Using UPET 0.3.1 and PET-OMAD-S, the volume per atom and density were calculated for 16 crystals that contain platinum, as listed in the table below. The mean atomic mass needs no calculation, since the formula alone fixes it.

\begin{tabular}{lrrr}
\hline
crystal & volume per atom (Å³) & mean atomic mass (u) & density (g/cm³) \\
\hline
K2PtI6 (P4/mnc) & 36.295 & 115.0 & 5.26 \\
AuPtSn2 (P-3m1) & 21.099 & 157.4 & 12.38 \\
Pt3PbS4 (Pmmm) & 20.953 & 115.1 & 9.12 \\
Mg2PtPb (P6\_3/mmc) & 20.371 & 112.7 & 9.19 \\
In2Pt8Bi (P4/mmm) & 17.167 & 181.8 & 17.58 \\
Pt2SiSn (Pmn2\_1) & 16.947 & 134.2 & 13.15 \\
AuPt3 (C2/c) & 15.465 & 195.6 & 21.00 \\
PtIrSiGe (Pm) & 15.074 & 122.0 & 13.44 \\
Al3Pd3PtGe (R3) & 14.445 & 83.5 & 9.60 \\
Zn3Ga2Pt3 (Pmm2) & 14.445 & 115.1 & 13.23 \\
Al4NiPt3 (R3) & 13.883 & 94.0 & 11.24 \\
V3Pt (Cu3Au type) & 13.529 & 87.0 & 10.68 \\
Li2Pt3B (P4\_332) & 12.825 & 101.7 & 13.16 \\
Ni3Pd2PtSi3 (Amm2) & 12.354 & 74.3 & 9.98 \\
Cu5Pt (Cmmm) & 12.001 & 85.5 & 11.83 \\
Co3Pd2PtO6 (C2/m) & 10.063 & 56.7 & 9.36 \\
\hline
\end{tabular}

The volume per atom mostly rises along with the mean atomic mass. It does not hold for AuPt3 and K2PtI6. Here the crystal with the higher mean atomic mass, AuPt3 (195.6 u against 115.0 u), is also the one whose volume per atom is smaller (15.465 Å³ against 36.295 Å³). The same break in the trend shows up for PtIrSiGe and Mg2PtPb. Although PtIrSiGe has the higher mean atomic mass of the two (122.0 u versus 112.7 u), its volume per atom (15.074 Å³) is smaller than that of Mg2PtPb (20.371 Å³). With a mean atomic mass of 115.0 u, K2PtI6 is very close to Zn3Ga2Pt3 at 115.1 u. In volume per atom, however, the two are well apart, at 36.295 Å³ and 14.445 Å³. Splitting the table helps here: 3 crystals contain palladium, with a mean volume per atom of 12.287 Å³, against 17.696 Å³ for the others. Looking at the volume per atom, Co3Pd2PtO6 is at the low end of the table with 10.063 Å³ and K2PtI6 at the high end with 36.295 Å³.